Here we collect 17 crystals that contain boron together with their Debye temperature, Poisson's ratio, volume per atom and bulk modulus. Every value was calculated with PET-MAD-S 1.6, using UPET.

```
crystal     structure  elastic Debye temperature (K)  Poisson's ratio  volume per atom (Å³)  bulk modulus (GPa)
AlB2PN2         I-4m2                           1107            0.192                 9.388                 207
InB5N6             Cm                           1023            0.221                 7.857                 248
Al2GaB3N6        P31m                            973            0.274                 8.323                 266
NaBO2           I-42d                            878            0.250                 8.432                 158
BaB6            Pm-3m                            752            0.191                11.122                 145
ZrAlB4           Pmmm                            745            0.252                 9.652                 180
LaYB4C4          P4/m                            656            0.245                11.010                 153
B8Sb3As2P3       P3m1                            629            0.183                14.562                 135
AgBO2           I-42d                            564            0.312                 9.225                 200
ZrHfB2         Pmc2_1                            531            0.166                13.235                 156
B2TeS2         I4_1md                            502            0.154                17.017                  72
InBP2            P3m1                            423            0.271                18.139                  89
AlInBAs3           Cm                            366            0.246                20.974                  76
ScBSe3           R-3c                            322            0.279                22.485                  63
AlIn4BAs5P         Cm                            289            0.285                24.133                  65
InBSbAs            Pm                            272            0.303                22.857                  70
InBSb2           P3m1                            243            0.278                25.537                  54
```

Crystals with a higher bulk modulus mostly have a smaller volume per atom. One exception: AlB2PN2 has a higher bulk modulus than NaBO2 (207 GPa against 158 GPa), while its volume per atom is larger (9.388 Å³ against 8.432 Å³). Averaged over the 3 crystals that contain nitrogen, the volume per atom is 8.523 Å³, compared with 16.313 Å³ for the remaining crystals. The volume per atom is largest for InBSb2, at 25.537 Å³, and smallest for InB5N6, at 7.857 Å³. These calculations say nothing about whether each crystal can be made. Several are known only on paper.